# Calculated values of volume per atom and minimum direct gap for crystals of three elements

The table below lists the volume per atom and minimum direct gap of 12 crystals of three elements. All values were calculated with rev-vdW-DF2 in VASP.

```
crystal   structure  volume per atom (Å³)  minimum direct gap (eV)
Bi2Te2Se        R3m                 32.64                      0.4
Pb2TeSe      P2_1/m                 31.86                      0.6
PbIF         P4/nmm                 26.54                      1.7
GeSnSe2        Pma2                 25.95                      0.5
Ga3In5S8       P3m1                 24.82                      0.8
GeSnS2         Pma2                 23.64                      0.7
BaClF        P4/nmm                 23.04                      5.3
GePb7O8          Cm                 18.57                      1.2
Ge3SO6         Cmcm                 14.85                      2.8
AlBN2         P-3m1                 12.39                      2.0
GaBN2          Pmma                 11.88                      2.2
ScHO2          Pnma                  9.89                      4.6
```

On the whole, the crystals with the larger volume per atom are those with the smaller minimum direct gap. PbIF and GeSnS2 form an exception. The volume per atom of PbIF (26.54 Å³) is larger than that of GeSnS2 (23.64 Å³). Even so, the minimum direct gap of PbIF (1.7 eV) is larger than that of GeSnS2 (0.7 eV). A further exception appears when BaClF is compared with AlBN2. Here BaClF shows the larger volume per atom (23.04 Å³ against 12.39 Å³). Yet its minimum direct gap of 5.3 eV is larger than the 2.0 eV found for AlBN2. For the 3 crystals that contain selenium, the mean volume per atom is 30.15 Å³. It is 18.40 Å³ for all other crystals.